Maximum atomic spin moment and gap between filled and empty levels for point defects in crystals that contain oxygen

Calculated values (LDA, VASP) of the maximum atomic spin moment and gap between filled and empty levels are tabulated for 8 point defects in crystals that contain oxygen. Relaxation of the structures had been done with HSE06 in advance.

| crystal | crystal structure | defect | max. spin moment of an atom (μB) | gap between filled and empty levels (eV) |
|---|---|---|---|---|
| In2O3 | R-3c | Au-doped, cell of 30 atoms | 0.807 | 0.000 |
| ScTaO4 | P2/c | 25% Ir | 1.036 | 0.000 |
| Ta2O5 | C2/c | Ir-doped, cell of 28 atoms | 0.935 | 0.061 |
| Si2N2O | Cmc2_1 | W-doped, cell of 60 atoms | 1.483 | 0.515 |
| SiO2 | C2/c | 8.33% Br | 0.262 | 0.567 |
| Sr2SnO4 | Cmce | P-doped, cell of 28 atoms | 0.247 | 0.116 |
| NbAlO4 | C2/m | Sn-doped, cell of 36 atoms | 0.560 | 0.048 |
| AlWO4 | C2/m | B-doped, cell of 36 atoms | 0.618 | 0.000 |

In this set, the gap between filled and empty levels and the maximum atomic spin moment appear unrelated.